For 6 sheets that contain bismuth, the band gap and ionisation energy were calculated with PBE, using Quantum ESPRESSO 7.5, and are collected in the following table. The crystal structures had been relaxed with PBE+D3(BJ) before these calculations were made.

| crystal | form | band gap (eV) | ionisation energy (eV) |
|---|---|---|---|
| BiSbTe3 | 2 layers | 0.458 | 4.8 |
| Bi2Te3 | 3 layers | 0.467 | 4.9 |
| MnBi2Te2Se2 | 2 layers | 0.472 | 5.0 |
| BiSbTeSe2 | 3 layers | 0.485 | 5.2 |
| Bi2Se3 | 2 layers | 0.497 | 5.6 |
| Bi2TeSe2 | 3 layers | 0.644 | 5.5 |

A tendency can be seen for the band gap to be larger where the ionisation energy is higher. An exception is seen with Bi2Se3 and Bi2TeSe2: Bi2Se3 has the higher ionisation energy (5.6 eV against 5.5 eV), yet its band gap (0.497 eV) is smaller than that of Bi2TeSe2 (0.644 eV). The band gap is largest for Bi2TeSe2 (0.644 eV) and smallest for BiSbTe3 (0.458 eV).